The following table gives calculated values for 15 crystals that contain boron: the band gap and volume per atom, obtained with r2SCAN-L in VASP. Note on the mass column: these values follow from the formulas and are not calculated results.

```json
[
  {"crystal": "Na2AlBSe4 (I-4)", "band gap (eV)": 3.12, "volume per atom (Å³)": 22.80, "mean atomic mass (u)": 50},
  {"crystal": "AlGaB2N4 (R3m)", "band gap (eV)": 3.01, "volume per atom (Å³)": 8.43, "mean atomic mass (u)": 22},
  {"crystal": "AlAg2BSe4 (I-4)", "band gap (eV)": 1.58, "volume per atom (Å³)": 22.04, "mean atomic mass (u)": 71},
  {"crystal": "B3Sb2P (Cmc2_1)", "band gap (eV)": 1.10, "volume per atom (Å³)": 15.66, "mean atomic mass (u)": 51},
  {"crystal": "BSb (wurtzite)", "band gap (eV)": 0.97, "volume per atom (Å³)": 18.10, "mean atomic mass (u)": 66},
  {"crystal": "B5SbAs4 (R3m)", "band gap (eV)": 0.85, "volume per atom (Å³)": 14.66, "mean atomic mass (u)": 48},
  {"crystal": "B2SbAs (Cm)", "band gap (eV)": 0.74, "volume per atom (Å³)": 15.92, "mean atomic mass (u)": 55},
  {"crystal": "Al2BAs3 (P3m1)", "band gap (eV)": 0.57, "volume per atom (Å³)": 19.90, "mean atomic mass (u)": 48},
  {"crystal": "Cr2B (I4/mcm)", "band gap (eV)": 0.00, "volume per atom (Å³)": 9.23, "mean atomic mass (u)": 38},
  {"crystal": "Cr8BC3 (P422)", "band gap (eV)": 0.00, "volume per atom (Å³)": 8.98, "mean atomic mass (u)": 39},
  {"crystal": "HfB2 (P6/mmm)", "band gap (eV)": 0.00, "volume per atom (Å³)": 9.88, "mean atomic mass (u)": 67},
  {"crystal": "Cr8B3C (P422)", "band gap (eV)": 0.00, "volume per atom (Å³)": 9.13, "mean atomic mass (u)": 38},
  {"crystal": "B5As4N (R3m)", "band gap (eV)": 0.00, "volume per atom (Å³)": 12.33, "mean atomic mass (u)": 37},
  {"crystal": "B4PN3 (P3m1)", "band gap (eV)": 0.00, "volume per atom (Å³)": 7.26, "mean atomic mass (u)": 15},
  {"crystal": "Cr4BC (I422)", "band gap (eV)": 0.00, "volume per atom (Å³)": 9.04, "mean atomic mass (u)": 38}
]
```

As a tendency, a larger volume per atom goes with a higher mean atomic mass. A few crystals may depart from it. Compare Al2BAs3 with HfB2: the volume per atom is larger for Al2BAs3 (19.90 Å³) than for HfB2 (9.88 Å³), while the mean atomic mass of Al2BAs3 (48 u) is lower than that of HfB2 (67 u). This is an exception to the tendency. The largest volume per atom belongs to Na2AlBSe4, at 22.80 Å³. The smallest volume per atom belongs to B4PN3, at 7.26 Å³.